In the following table I have gathered the shear modulus and elastic constant C12 of 12 crystals that contain nitrogen, which were obtained from r2SCAN calculations carried out in the unnamed plane-wave code.

```
crystal	structure	shear modulus (GPa)	C12 (GPa)
Zr2TaNbN4	P-6m2	171.20	178
Zr3N4	I-43d	24.17	121
CrMoCN	P-6m2	251.98	178
LaMgBN	P4/nmm	57.44	89
Hf2SN2	P6_3/mmc	78.72	165
Lu3InN4	I4/mmm	132.62	95
HfNb2VN4	P-6m2	186.59	181
TaNb2N3	R32	239.27	210
Ta4NbN5	P-6m2	254.38	208
Sc2AlN3	R3	65.29	172
TaMoN2	P-6m2	193.88	179
Y3GaN4	P-43m	33.72	114
```

The shear modulus and the elastic constant C12 appear to be linked, since a higher shear modulus generally comes with a higher elastic constant C12 in this set. One exception can be seen when comparing CrMoCN with HfNb2VN4. Although CrMoCN has the higher shear modulus (251.98 GPa against 186.59 GPa), its elastic constant C12 of 178 GPa is lower than that of HfNb2VN4, which is 181 GPa. The same kind of deviation also appears for LaMgBN and Zr3N4. Although LaMgBN has the higher shear modulus, with 57.44 GPa compared to 24.17 GPa for Zr3N4, its elastic constant C12 is lower, at 89 GPa against 121 GPa. Among the 4 crystals that contain niobium, the elastic constant C12 averages 194 GPa, whereas the other crystals average 139 GPa.